GPAW calculations at the r2SCAN level were carried out for 6 crystals of space group Imm2, and the resulting lattice parameter b, net spin moment per atom, volume per atom and density are tabulated below.

| crystal | b (Å) | net moment per atom (μB) | volume per atom (Å³) | density (g/cm³) |
|---|---|---|---|---|
| Ti2Cr2CuAgS8 | 7.21 | 0.428 | 18.41 | 4.04 |
| KLaRu2O6 | 7.80 | 0.400 | 12.09 | 6.54 |
| KRu2BiO6 | 7.71 | 0.400 | 12.06 | 7.52 |
| SrCaRu2O6 | 7.73 | 0.400 | 11.79 | 6.00 |
| CeZnCu | 6.70 | 0.260 | 19.31 | 7.71 |
| HfTiTaO6 | 4.95 | 0.111 | 10.20 | 9.11 |

Of all entries, the net spin moment per atom is largest for Ti2Cr2CuAgS8 (0.428 μB) and smallest for HfTiTaO6 (0.111 μB). Crystals with a higher density tend to have a smaller net spin moment per atom. The 3 crystals that contain ruthenium have a mean net spin moment per atom of 0.400 μB, the others one of 0.266 μB.

Such calculations give no indication of whether every one of these crystals can be made, and some of them exist only on paper.